### Calculated distance to the site's neighbours and density of states near the Fermi level of point defects in crystals that contain scandium

This table covers 8 point defects in crystals that contain scandium. For each crystal it gives the distance to the site's neighbours and density of states near the Fermi level. The values come from calculations with PBEsol, run in the unnamed code.

| crystal | crystal structure | defect | mean distance to neighbours (Å) | DOS within 0.4 eV of the Fermi level (states/eV per atom) |
|---|---|---|---|---|
| ScB2 | P6/mmm | N-doped, cell of 24 atoms | 1.7970 | 0.279 |
| Sc5Co4Ni | P4/mmm | Ru-doped, cell of 40 atoms | 2.6883 | 0.557 |
| ScAl3 | Cu3Au type | 6.25% Ti | 2.8392 | 0.332 |
| Sc4Ir7Si6 | Im-3m | Hf-doped, cell of 34 atoms | 2.8505 | 0.423 |
| ScZrGa2Ge2 | Amm2 | Hf-doped, cell of 36 atoms | 2.9448 | 0.412 |
| Mg2Sc6O | Fm-3m | Mn-doped, cell of 36 atoms | 3.0755 | 1.139 |
| MgSc | CsCl type | Pb-doped, cell of 32 atoms | 3.1122 | 1.063 |
| Sc6In2O | Fm-3m | Cd-doped, cell of 36 atoms | 3.1355 | 0.994 |

The distance to the site's neighbours ranges from 1.7970 Å for N-doped ScB2 to 3.1355 Å for Cd-doped Sc6In2O. Crystals with a larger distance to the site's neighbours mostly have a higher density of states near the Fermi level as well. Compare Hf-doped ScZrGa2Ge2 with Ru-doped Sc5Co4Ni. The distance to the site's neighbours is larger for Hf-doped ScZrGa2Ge2 (2.9448 Å against 2.6883 Å). The density of states near the Fermi level is lower for Hf-doped ScZrGa2Ge2 (0.412 states/eV per atom against 0.557 states/eV per atom). This runs against the tendency.